## Calculated band gaps of crystals of space group C2

With PBE+D3(BJ) in Quantum ESPRESSO, the band gaps were calculated for 10 crystals of space group C2. The table collects the results. All structures were first relaxed with PBE, and these relaxed structures were used here. No calculation is needed for the mean atomic mass, which follows from the formula alone.

```
crystal    mean atomic mass (u)  band gap (eV)
In3Au7                   172.32          0.000
Au6TeSCl2                141.24          0.000
In3Ag7                   109.95          0.000
Ag6TeSCl2                 87.78          0.500
Ge3Sn3N8                  49.01          0.402
Ge2SnO6                   40.00          2.545
SiGe3O8                   31.16          3.651
Si2SnO6                   30.10          3.271
Si3GeO8                   23.74          4.689
SiO2                      20.03          5.653
```

For the crystals that contain oxygen, 5 in number, the mean band gap is 3.962 eV. The rest come to 0.180 eV. Sorting by mean atomic mass brings out a trend: the band gap is mostly smaller where the mean atomic mass is higher, even if not in every case. One exception is Ag6TeSCl2: its mean atomic mass is higher than that of Ge3Sn3N8 (87.78 u against 49.01 u), yet its band gap is larger, at 0.500 eV against 0.402 eV.